The table lists density and effective hole mass for 8 crystals that contain sulfur. All values were calculated with LDA in GPAW.

| crystal | structure | density (g/cm³) | hole mass (mₑ) |
|---|---|---|---|
| Zn8Cd2TeSe4S5 | Pm | 5.232 | 0.31 |
| Zn5HgS6 | P3m1 | 5.142 | 0.49 |
| MgPbS2 | R3m | 4.590 | 0.67 |
| Zn3BeS4 | P3m1 | 3.985 | 0.47 |
| Zn2BeS3 | Imm2 | 3.880 | 0.44 |
| Mg3HgS4 | P-4m2 | 3.705 | 0.61 |
| Al2SeS | R3m | 3.073 | 0.46 |
| MgS | rock salt | 2.778 | 0.48 |

No clear pattern links the density to the effective hole mass in this set. For the 4 crystals that contain zinc, the mean density is 4.560 g/cm³. For the rest it is 3.537 g/cm³.